Listed below are 10 films that contain palladium with their maximum atomic spin moment, work function and density of states near the Fermi level, all calculated with r2SCAN using the unnamed plane-wave code. All crystal structures had previously been relaxed using PBE.

| crystal | crystal structure | film | max. spin moment of an atom (μB) | work function (eV) | DOS within 0.2 eV of the Fermi level (states/eV per atom) |
|---|---|---|---|---|---|
| VNi2Pd2Si2Ge(010) | – | 12 Å, V at the surface | 2.339 | 3.87 | 0.470 |
| Fe3CoPd(0001) | – | 8 Å, Pd at the surface | 3.141 | 4.40 | 0.675 |
| MnCo2Pd(110) | P4mm | 7.8 Å | 4.162 | 4.47 | 0.603 |
| MnZnPd4(010) | P2_1/m | 8.3 Å | 4.282 | 4.52 | 0.288 |
| Ni2Pd(11-20) | P-3m1 | 6.6 Å | 0.985 | 4.53 | 0.979 |
| Ni4Pd(10-11) | R-3m | 8.9 Å | 1.022 | 4.62 | 0.862 |
| FeCoPd2(110) | Pmmm | 6.6 Å | 3.383 | 4.73 | 0.645 |
| NiPd(10-11) | R-3m | 7.0 Å | 1.037 | 4.76 | 0.905 |
| NiPd5(10-10) | P-3m1 | 9.6 Å | 1.235 | 4.84 | 1.046 |
| Fe6CoPd(010) | – | 8 Å, Pd at the surface | 3.065 | 4.86 | 0.718 |

Among these crystals, the maximum atomic spin moment is largest for MnZnPd4(010) (4.282 μB) and smallest for Ni2Pd(11-20) (0.985 μB). Crystals with a higher density of states near the Fermi level tend to have a smaller maximum atomic spin moment. Fe3CoPd(0001) has a higher density of states near the Fermi level than VNi2Pd2Si2Ge(010), 0.675 states/eV per atom against 0.470 states/eV per atom. Its maximum atomic spin moment is nevertheless larger, 3.141 μB against 2.339 μB. The 5 crystals that contain nickel have a mean maximum atomic spin moment of 1.324 μB. The others have a mean maximum atomic spin moment of 3.607 μB.